None of the values below were measured. The formation energy and mean nearest-neighbour distance of these 13 crystals that contain zirconium were calculated with MACE-MPA-0 in MACE. The column for mean atomic mass is the exception here: it is read off the formula, not computed.

| crystal | structure | formation energy (eV/atom) | mean nearest-neighbour distance (Å) | mean atomic mass (u) |
|---|---|---|---|---|
| ZrTaNbMo3C6 | Pm | −0.276 | 2.2047 | 60 |
| ZrNi | CsCl type | −0.355 | 2.7937 | 75 |
| ZrTiC | R3m | −0.615 | 2.1766 | 50 |
| ZrPtSi2 | Pmma | −0.689 | 2.5622 | 86 |
| Zr2Si | I4/mcm | −0.783 | 2.7680 | 70 |
| ZrTaNb4N6 | P3m1 | −1.128 | 2.2346 | 61 |
| Zr3Ti3V2C4N4 | P2/m | −1.179 | 2.1701 | 39 |
| Zr2CN | C2/m | −1.253 | 2.3139 | 52 |
| Zr2CN | P3m1 | −1.354 | 2.3133 | 52 |
| MgZr2N3Cl | P4/mmm | −1.473 | 2.2231 | 41 |
| Mg2ZrTiO6 | P4/mmm | −2.584 | 2.1233 | 28 |
| NaScZr2O6 | Fm-3m | −2.777 | 2.2436 | 35 |
| ZrSiO4 | P2 | −3.088 | 1.7270 | 31 |

By and large, the higher the formation energy, the higher the mean atomic mass. Not every pair fits. With a formation energy of −0.276 eV/atom, ZrTaNbMo3C6 is ahead of ZrPtSi2 at −0.689 eV/atom, but its mean atomic mass of 60 u is lower than the 86 u of ZrPtSi2. Likewise, the formation energy of ZrTiC is higher than that of ZrTaNb4N6, −0.615 eV/atom compared with −1.128 eV/atom, and still its mean atomic mass is lower: 50 u for ZrTiC, 61 u for ZrTaNb4N6. Looking at formation energy alone, ZrTaNbMo3C6 leads with −0.276 eV/atom, and ZrSiO4 trails with −3.088 eV/atom.

Not every crystal listed here is guaranteed to be makeable. Calculations of this kind cannot settle that, and some exist only on paper.